Project table of point defects in crystals that contain sulfur with outward shift of the neighbours and maximum gap near the Fermi level

We ran PBE+D3(BJ) calculations in GPAW on 8 point defects in crystals that contain sulfur and collected their outward shift of the neighbours and maximum gap near the Fermi level in the table below.

```
crystal    crystal structure                                                                         defect  mean outward shift of neighbours (Å)  max. gap near the Fermi level (eV)
Ga8Se5S3                  Cm                                     Se vacancy (site 2 of 5), cell of 31 atoms                                -0.235                                0.34
Ga8Se7S                 P3m1                                     Se vacancy (site 4 of 7), cell of 47 atoms                                -0.379                                0.38
ZrS2               CdI2 type                                                   Zr vacancy, cell of 26 atoms                                 0.131                                0.97
MoSeS                  P-6m2                                             Se-on-S antisite, cell of 24 atoms                                 0.026                                0.68
Mo2SeS3               Pmn2_1                                                   Se vacancy, cell of 23 atoms                                -0.046                                0.27
ZrHfSe2S2                 Pm                     S-on-Se antisite (next to 2 Hf and 1 Zr), cell of 24 atoms                                -0.026                                0.52
Ga2SeS                 P-6m2                                             Se-on-S antisite, cell of 32 atoms                                 0.032                                1.01
GaInS2                P6_3mc  Ga-on-In antisite, +1.5% biaxial strain in the (0001) plane, cell of 32 atoms                                -0.135                                0.74
```

Crystals with a larger outward shift of the neighbours tend to have a larger maximum gap near the Fermi level as well, though this is a tendency and not a strict rule. For the Se vacancy in Mo2SeS3 and the Se vacancy in Ga8Se7S the rule breaks down. The outward shift of the neighbours is -0.046 Å for the Se vacancy in Mo2SeS3 and -0.379 Å for the Se vacancy in Ga8Se7S, while the maximum gap near the Fermi level is 0.27 eV for the Se vacancy in Mo2SeS3 and 0.38 eV for the Se vacancy in Ga8Se7S, so the maximum gap near the Fermi level of the Se vacancy in Mo2SeS3 is smaller. The largest outward shift of the neighbours belongs to the Zr vacancy in ZrS2, with 0.131 Å, and the smallest outward shift of the neighbours to the Se vacancy in Ga8Se7S, with -0.379 Å.